The defect formation energy, outward shift of the neighbours and maximum shift of a host atom of 12 strontium vacancies follow. They were calculated with MACE, using MACE-MPA-0.

| crystal | crystal structure | defect | defect formation energy (eV) | mean outward shift of neighbours (Å) | max. shift of a host atom (Å) |
|---|---|---|---|---|---|
| Sr | bcc | Sr vacancy, cell of 31 atoms | 0.79 | −0.13 | 0.131 |
| SrSiO3 | cubic perovskite | Sr vacancy, cell of 39 atoms | 7.89 | 0.02 | 0.086 |
| BaSr2O3 | P-3m1 | Sr vacancy, cell of 23 atoms | 6.50 | 0.24 | 0.262 |
| SrAl2 | cubic Laves | Sr vacancy, cell of 47 atoms | 1.85 | −0.04 | 0.214 |
| SrTiO3 | P4mm | Sr vacancy, cell of 39 atoms | 7.71 | 0.09 | 0.119 |
| SrGa2 | P6/mmm | Sr vacancy, cell of 23 atoms | 1.08 | 0.01 | 0.037 |
| SrZn2Sb2 | P-3m1 | Sr vacancy, cell of 29 atoms | 2.90 | −0.07 | 0.110 |
| SrRuO3 | Cmcm | Sr vacancy, cell of 29 atoms | 4.87 | 0.08 | 0.241 |
| Sr2TiO4 | Immm | Sr vacancy, −0.75% biaxial strain in the (100) plane, cell of 34 atoms | 7.14 | 0.13 | 0.252 |
| SrCl2 | fluorite | Sr vacancy, cell of 23 atoms | 9.79 | 0.16 | 0.159 |
| Sr2AlSbO6 | Fm-3m | Sr vacancy, cell of 39 atoms | 7.97 | 0.10 | 0.105 |
| Ba2Sr7 | P-3m1 | Sr vacancy (next to 3 Ba and 5 Sr), cell of 35 atoms | 0.74 | −0.15 | 0.207 |

The Sr vacancy in BaSr2O3 has the largest outward shift of the neighbours in the table, 0.24 Å. The Sr vacancy in Ba2Sr7 has the smallest outward shift of the neighbours, −0.15 Å. As a rule, the defect formation energy is higher where the outward shift of the neighbours is larger. The rule is not strict. An exception: the Sr vacancy in BaSr2O3 has a larger outward shift of the neighbours than the Sr vacancy in SrSiO3 (0.24 Å against 0.02 Å). Its defect formation energy is lower all the same (6.50 eV against 7.89 eV). The mean outward shift of the neighbours is 0.11 Å for the 6 crystals that contain oxygen, and −0.04 Å for the rest. The defects have no charge, and the pure elements serve as the source and sink of atoms.